**Layer spacing and minimum direct gap for a set of sheets that contain bromine**

For 8 sheets that contain bromine, the table gives layer spacing and minimum direct gap. The values come from r2SCAN+rVV10 calculations that I run in the unnamed plane-wave code.

```
crystal          form  layer spacing (Å)  minimum direct gap (eV)
LiBiBr2Cl2   3 layers              4.968                     3.30
AlBr3        3 layers              6.232                     4.40
PbBr2        2 layers              6.330                     3.17
MoTe4Br      2 layers              6.671                     1.15
GeSnI2Br2    2 layers              6.720                     2.14
Ti2BrN2Cl    2 layers              8.062                     0.52
HfBrN        3 layers              8.630                     2.52
NaLiNb2Br12  2 layers              9.906                     1.64
```

- Ti2BrN2Cl has the smallest minimum direct gap, 0.52 eV, and AlBr3 the largest, 4.40 eV.
- I see a tendency for the minimum direct gap to be smaller in crystals whose layer spacing is larger.
- HfBrN and MoTe4Br go against this: HfBrN has the larger layer spacing (8.630 Å against 6.671 Å), yet its minimum direct gap is larger, 2.52 eV against 1.15 eV.